Calculations with MACE-MPA-0+D3(BJ) in MACE 0.3.16 were carried out for 14 crystals that contain zinc, and the resulting Young's modulus, minimum optical phonon frequency and longitudinal speed of sound are collected in the table.

```
crystal                     Young's modulus (GPa)  min. optical phonon at Γ (cm⁻¹)  longitudinal speed of sound (km/s)
ZnAl6SiN8 (Pm)                             273.98                           126.37                                 9.6
Ca3ZnO4 (Pm-3m)                            191.71                          -115.95                                 7.5
MgZn6O7 (C2/m)                             200.72                           121.65                                 6.8
ZnCdGeO4 (Pmma)                            146.33                            23.21                                 6.0
Mg2Zn3CdO6 (Cm)                             93.80                            62.12                                 5.8
ZnS (wurtzite)                              80.64                            67.68                                 5.3
ZnIn6SiN8 (Pm)                             125.93                            61.08                                 5.3
Mg3Zn2CdS6 (P3m1)                           52.59                            27.35                                 5.3
MgZn2Sn3O6 (Pm)                             67.61                            54.17                                 4.3
CsZnCl3 (cubic perovskite)                  52.13                            38.41                                 4.1
Zn2BrN (Pnma)                               54.70                           -41.75                                 4.0
Zn3Te2S (Cmc2_1)                            55.90                            45.07                                 4.0
Zn4CdTeSe4 (Imm2)                           51.21                            24.71                                 3.9
Mg3Zn2CdTe6 (P3m1)                          37.90                            18.60                                 3.7
```

Where a crystal has a higher longitudinal speed of sound than another, its Young's modulus is in most cases higher as well. A counterexample is given by Mg3Zn2CdS6 and MgZn2Sn3O6. Although Mg3Zn2CdS6 has the higher longitudinal speed of sound (5.3 km/s against 4.3 km/s), a lower Young's modulus is obtained for it (52.59 GPa against 67.61 GPa). The lowest longitudinal speed of sound is obtained for Mg3Zn2CdTe6 (3.7 km/s) and the highest longitudinal speed of sound for ZnAl6SiN8 (9.6 km/s).

In the table above, imaginary phonon frequencies are listed as negative numbers. Where such a frequency appears, the structure is not stable in the form given.